We calculate the density of states near the Fermi level and Fermi velocity of 16 crystals that contain platinum with PBE, using GPAW, and collect the results in the table below. The structures come from an earlier relaxation with PBEsol, not with the method used here. You do not need a calculation for the mean atomic mass, since the formula already gives it.

| crystal | structure | DOS within 0.2 eV of the Fermi level (states/eV per atom) | mean Fermi velocity (×10⁵ m/s) | mean atomic mass (u) |
|---|---|---|---|---|
| Al2InPt | P-3m1 | 0.3 | 9.3 | 91 |
| AgPt | R-3m | 0.4 | 8.5 | 151 |
| Cu2Pt | CdI2 type | 0.3 | 8.5 | 107 |
| ZnAl2Pt | P-3m1 | 0.4 | 8.4 | 79 |
| CuPt | R-3m | 0.4 | 7.6 | 129 |
| Cu2AgPt | C2/m | 0.4 | 7.2 | 108 |
| PtPbTeS | R3m | 0.4 | 6.9 | 140 |
| Ga2NiPt | P4/mmm | 0.5 | 6.5 | 98 |
| Cu3Pt | Cu3Au type | 0.4 | 6.1 | 96 |
| NiPtSi2 | P4mm | 0.3 | 5.6 | 77 |
| ScPt3 | Cu3Au type | 0.7 | 4.0 | 158 |
| LiFePt2 | P4/mmm | 0.7 | 3.7 | 113 |
| Ti2PtRh | P4/mmm | 1.2 | 3.5 | 98 |
| PtRu3 | Immm | 1.4 | 3.3 | 125 |
| MnFeNiPt | Pmmm | 1.1 | 3.0 | 91 |
| Ni2Pt | I4/mmm | 1.5 | 2.9 | 104 |

The Fermi velocity and the density of states near the Fermi level mostly move in opposite directions: where the Fermi velocity is higher, the density of states near the Fermi level is usually lower. Compare AgPt and NiPtSi2: the Fermi velocity is 8.5 ×10⁵ m/s for AgPt and 5.6 ×10⁵ m/s for NiPtSi2, while the density of states near the Fermi level is 0.4 states/eV per atom and 0.3 states/eV per atom. So AgPt has the higher Fermi velocity but a higher density of states near the Fermi level.